Table of band gap, formation energy, volume per atom and density for crystals of three elements

The 9 crystals of three elements in the table below were calculated with HSE06 in VASP, and for each we give the band gap, formation energy, volume per atom and density.

```json
[
  {"crystal": "Si3SnO8 (P3)", "band gap (eV)": 5.49, "formation energy (eV/atom)": -2.5605, "volume per atom (Å³)": 17.67, "density (g/cm³)": 2.59},
  {"crystal": "VGaO4 (P2/c)", "band gap (eV)": 2.90, "formation energy (eV/atom)": -2.1587, "volume per atom (Å³)": 9.61, "density (g/cm³)": 5.32},
  {"crystal": "Sn2Bi2O7 (Fd-3m)", "band gap (eV)": 3.86, "formation energy (eV/atom)": -1.4731, "volume per atom (Å³)": 13.55, "density (g/cm³)": 8.55},
  {"crystal": "MgZnSe2 (I-42d)", "band gap (eV)": 2.99, "formation energy (eV/atom)": -1.1340, "volume per atom (Å³)": 24.67, "density (g/cm³)": 4.17},
  {"crystal": "PtRhSi (half-Heusler)", "band gap (eV)": 0.00, "formation energy (eV/atom)": -0.9979, "volume per atom (Å³)": 14.63, "density (g/cm³)": 12.34},
  {"crystal": "MgZnTe2 (Pmc2_1)", "band gap (eV)": 2.52, "formation energy (eV/atom)": -0.8086, "volume per atom (Å³)": 31.36, "density (g/cm³)": 4.57},
  {"crystal": "AlGa3Ru2 (C2)", "band gap (eV)": 0.60, "formation energy (eV/atom)": -0.6459, "volume per atom (Å³)": 13.86, "density (g/cm³)": 8.75},
  {"crystal": "Ru2SiGe (Heusler)", "band gap (eV)": 0.00, "formation energy (eV/atom)": -0.6053, "volume per atom (Å³)": 12.84, "density (g/cm³)": 9.79},
  {"crystal": "HgPbS2 (P-4m2)", "band gap (eV)": 1.22, "formation energy (eV/atom)": -0.2413, "volume per atom (Å³)": 30.69, "density (g/cm³)": 6.38}
]
```

On the whole, the density falls as the band gap rises. Compare Sn2Bi2O7 and MgZnTe2. Sn2Bi2O7 has the larger band gap, 3.86 eV against 2.52 eV, yet the density of Sn2Bi2O7, at 8.55 g/cm³, is higher than the 4.57 g/cm³ of MgZnTe2. The density ranges from 2.59 g/cm³ for Si3SnO8 to 12.34 g/cm³ for PtRhSi.